## Hafnium-doped crystals that contain iridium, calculated density of states near the Fermi level, change in volume per atom and distance to the site's neighbours

For 7 hafnium-doped crystals that contain iridium, we calculated the density of states near the Fermi level, change in volume per atom and distance to the site's neighbours with r2SCAN, using VASP 6.6.1. The results are collected in the table below.

| crystal | crystal structure | defect | DOS within 0.4 eV of the Fermi level (states/eV per atom) | change in volume (%) | mean distance to neighbours (Å) |
|---|---|---|---|---|---|
| Ir | fcc | Hf-doped, cell of 27 atoms | 0.870 | 1.1 | 2.7277 |
| Zr2PtIr3Si4 | P-4m2 | Hf-doped, cell of 30 atoms | 0.353 | −0.2 | 3.1115 |
| Ta2NbIr | Heusler | Hf-doped, cell of 32 atoms | 0.472 | 0.4 | 2.8189 |
| IrO2 | rutile | Hf-doped, cell of 24 atoms | 0.447 | 2.2 | 2.0400 |
| TiIr3 | Cu3Au type | Hf-doped, cell of 32 atoms | 0.710 | 0.9 | 2.7701 |
| YIr2 | cubic Laves | Hf-doped, cell of 24 atoms | 0.712 | −0.9 | 3.1169 |
| YIr2Si2 | P4/nmm | Hf-doped, cell of 30 atoms | 0.410 | −1.0 | 3.1374 |

If you rank the crystals by the change in volume per atom, the ranking by the distance to the site's neighbours is the same list read backwards. Hf-doped IrO2 has the largest change in volume per atom in the table, 2.2 %, and Hf-doped YIr2Si2 the smallest, −1.0 %.